# A table of elastic constant C13, Young's modulus and elastic constant C11 for crystals that contain aluminium

The values in the table are the elastic constant C13, Young's modulus and elastic constant C11 of 16 crystals that contain aluminium, each calculated with PET-OMat-S in UPET. Not all of these crystals were necessarily makeable, and calculations like these could not tell. Some existed only on paper.

```
crystal	structure	C13 (GPa)	Young's modulus (GPa)	C11 (GPa)
ScAl2GaN4	P4mm	144.4	371	449.7
NdAlO3	R-3c	88.8	294	355.1
Al2CoRu	P4/mmm	133.9	258	275.9
Al2Mo	P6/mmm	43.6	185	255.9
Al2NiCu4Ag	R3m	78.3	88	223.0
TaAl10Re	P312	69.9	215	222.4
Al6CoRh	P-6m2	50.4	133	209.5
Lu6AlGaC2	P4/mmm	28.6	174	201.9
Ta3Al5	P4/mmm	98.6	171	188.7
Al4CoCu3	P3m1	75.5	102	169.8
ZrAl2Cu	P4/nmm	70.2	131	152.2
Al2CuAg	R3m	65.3	117	148.1
AlBAs2	P3m1	34.9	146	146.3
Al4As2PN	P-42m	65.4	126	134.7
AlGa5As2P4	P3m1	27.9	100	120.7
Al4As3P	I-42m	52.0	103	108.6
```

At one end of the range was ScAl2GaN4, with an elastic constant C11 of 449.7 GPa. At the other was Al4As3P, with 108.6 GPa. Broadly, the crystals with the higher elastic constants C11 were also those with the higher Young's moduli. Not every pair followed this tendency. Al2NiCu4Ag had the higher elastic constant C11 (223.0 GPa against 146.3 GPa for AlBAs2), yet its Young's modulus was lower: 88 GPa against 146 GPa. Averaged over the 4 crystals that contain arsenic, the elastic constant C11 came to 127.6 GPa. For the others it was 237.7 GPa. Al2NiCu4Ag and TaAl10Re matched closely in elastic constant C11, with 223.0 GPa and 222.4 GPa, while their Young's moduli of 88 GPa and 215 GPa were clearly apart.